**Results for films with (100) faces: ionisation energy, band gap and electron affinity**

This memo covers 15 films with (100) faces. For each one the table gives ionisation energy, band gap and electron affinity, as calculated with PBE in CP2K 2026.2. Before these calculations, the structures were relaxed with a different method, PBEsol.

```json
[
  {"crystal": "Ga2In3Sb5(100)", "crystal structure": "C2", "film": "15.1 Å", "ionisation energy (eV)": 4.72, "band gap (eV)": 0.57, "electron affinity (eV)": 4.2},
  {"crystal": "Ga5SbAs4(100)", "crystal structure": "Imm2", "film": "6.1 Å", "ionisation energy (eV)": 4.76, "band gap (eV)": 0.18, "electron affinity (eV)": 4.6},
  {"crystal": "BaLiTeF(100)", "crystal structure": "P4/nmm", "film": "4.5 Å", "ionisation energy (eV)": 4.77, "band gap (eV)": 2.16, "electron affinity (eV)": 2.6},
  {"crystal": "Sc3Al2N5(100)", "crystal structure": "C2/m", "film": "13.3 Å", "ionisation energy (eV)": 4.96, "band gap (eV)": 0.32, "electron affinity (eV)": 4.6},
  {"crystal": "Zn5Te4Se(100)", "crystal structure": "I-4", "film": "18.9 Å", "ionisation energy (eV)": 5.18, "band gap (eV)": 1.18, "electron affinity (eV)": 4.0},
  {"crystal": "TiAg4S4(100)", "crystal structure": "I-42m", "film": "8.8 Å", "ionisation energy (eV)": 5.32, "band gap (eV)": 0.57, "electron affinity (eV)": 4.8},
  {"crystal": "LiInO2(100)", "crystal structure": "I4_1/amd", "film": "6.5 Å", "ionisation energy (eV)": 5.51, "band gap (eV)": 1.88, "electron affinity (eV)": 3.6},
  {"crystal": "ZnGeN2(100)", "crystal structure": "Pna2_1", "film": "10.9 Å", "ionisation energy (eV)": 5.52, "band gap (eV)": 1.15, "electron affinity (eV)": 4.4},
  {"crystal": "Al3In2AsP4(100)", "crystal structure": "Imm2", "film": "6.0 Å", "ionisation energy (eV)": 5.54, "band gap (eV)": 0.52, "electron affinity (eV)": 5.0},
  {"crystal": "Al2In2S5O(100)", "crystal structure": "C2", "film": "13.6 Å", "ionisation energy (eV)": 5.76, "band gap (eV)": 0.97, "electron affinity (eV)": 4.8},
  {"crystal": "ScGaO3(100)", "crystal structure": "C2/m", "film": "12.5 Å", "ionisation energy (eV)": 6.52, "band gap (eV)": 3.58, "electron affinity (eV)": 2.9},
  {"crystal": "SiGeN2O(100)", "crystal structure": "P2_1", "film": "19.2 Å", "ionisation energy (eV)": 6.95, "band gap (eV)": 3.10, "electron affinity (eV)": 3.8},
  {"crystal": "ZrTiO4(100)", "crystal structure": "Pmn2_1", "film": "7.8 Å", "ionisation energy (eV)": 7.46, "band gap (eV)": 3.85, "electron affinity (eV)": 3.6},
  {"crystal": "GeO2(100)", "crystal structure": "P4_2/mnm", "film": "4.4 Å", "ionisation energy (eV)": 8.65, "band gap (eV)": 2.47, "electron affinity (eV)": 6.2},
  {"crystal": "SiO2(100)", "crystal structure": "rutile", "film": "4.2 Å", "ionisation energy (eV)": 9.14, "band gap (eV)": 4.71, "electron affinity (eV)": 4.4}
]
```

The band gap is largest for SiO2(100), at 4.71 eV, and smallest for Ga5SbAs4(100), at 0.18 eV. In most cases a larger band gap goes along with a higher ionisation energy.

BaLiTeF(100) goes against this: its band gap is larger than that of Al3In2AsP4(100) (2.16 eV against 0.52 eV), yet its ionisation energy is lower (4.77 eV against 5.54 eV). A further case is LiInO2(100). With 1.88 eV, it has the larger band gap compared with 0.97 eV for Al2In2S5O(100), yet its ionisation energy of 5.51 eV is lower than the 5.76 eV found for Al2In2S5O(100). Crystals that contain oxygen (7 of them) average 2.94 eV in band gap, compared with 0.83 eV for the remainder.